# Mean nearest-neighbour distance and band gap across a set of crystals that contain sulfur

The table below lists the mean nearest-neighbour distance and band gap of 15 crystals that contain sulfur, which I calculated with PBE in GPAW 26.7.0.

| crystal | mean nearest-neighbour distance (Å) | band gap (eV) |
|---|---|---|
| RbLaS2 (R-3m) | 3.0438 | 2.661 |
| Na4SeS (Amm2) | 2.8896 | 1.380 |
| TeS3 (Im-3m) | 2.7565 | 0.000 |
| CdPbS2 (P3m1) | 2.6351 | 1.238 |
| Cd2SeS (R3m) | 2.5910 | 0.608 |
| CdHg3S4 (P-43m) | 2.5788 | 0.000 |
| Cd3HgS4 (Pm) | 2.5655 | 0.648 |
| MoTeS (F-43m) | 2.5297 | 0.000 |
| ZrHgS3 (R-3c) | 2.5254 | 0.752 |
| Nb2BiPS4 (P-3m1) | 2.5095 | 0.000 |
| MgZn2SeS2 (P3m1) | 2.3890 | 1.697 |
| Zn4SeS3 (P-43m) | 2.3771 | 1.738 |
| AlAgS2 (I-42d) | 2.3544 | 1.836 |
| LiNi2S4 (spinel) | 2.3023 | 0.000 |
| Sc2CS (P3m1) | 2.2106 | 1.295 |

The mean nearest-neighbour distance did not follow the band gap in any clear way here. RbLaS2 had the largest mean nearest-neighbour distance in the table (3.0438 Å), and Sc2CS had the smallest mean nearest-neighbour distance (2.2106 Å).